Calculated minimum optical phonon frequency, Poisson's ratio and elastic constant C33 of crystals of space group P4/mmm

The table below gives the calculated minimum optical phonon frequency, Poisson's ratio and elastic constant C33 of 8 crystals of space group P4/mmm, obtained with PET-MAD-S 1.6 in UPET.

```json
[
  {"crystal": "Sn2SbI", "min. optical phonon at Γ (cm⁻¹)": -93.57, "Poisson's ratio": 0.37, "C33 (GPa)": 90},
  {"crystal": "LaPd2Sn", "min. optical phonon at Γ (cm⁻¹)": -43.28, "Poisson's ratio": 0.41, "C33 (GPa)": 103},
  {"crystal": "HgPbTe2", "min. optical phonon at Γ (cm⁻¹)": 14.57, "Poisson's ratio": 0.31, "C33 (GPa)": 76},
  {"crystal": "CsRbF2", "min. optical phonon at Γ (cm⁻¹)": 46.72, "Poisson's ratio": 0.29, "C33 (GPa)": 54},
  {"crystal": "InPt6Bi", "min. optical phonon at Γ (cm⁻¹)": 60.01, "Poisson's ratio": 0.35, "C33 (GPa)": 238},
  {"crystal": "NbMo3", "min. optical phonon at Γ (cm⁻¹)": 135.12, "Poisson's ratio": 0.29, "C33 (GPa)": 290},
  {"crystal": "Ti3Al2W", "min. optical phonon at Γ (cm⁻¹)": 136.35, "Poisson's ratio": 0.30, "C33 (GPa)": 179},
  {"crystal": "HfTiN2", "min. optical phonon at Γ (cm⁻¹)": 164.87, "Poisson's ratio": 0.25, "C33 (GPa)": 540}
]
```

Crystals with a higher minimum optical phonon frequency tend to have a lower Poisson's ratio. Compare Ti3Al2W and CsRbF2: 136.35 cm⁻¹ against 46.72 cm⁻¹ for the minimum optical phonon frequency, but 0.30 against 0.29 for the Poisson's ratio, so the Poisson's ratio of Ti3Al2W is higher despite its higher minimum optical phonon frequency. Of these crystals, LaPd2Sn has the highest Poisson's ratio, at 0.41, whilst HfTiN2 has the lowest Poisson's ratio, at 0.25. In the table of phonon frequencies, a negative value stands for an imaginary frequency, which means the structure is not stable in this form.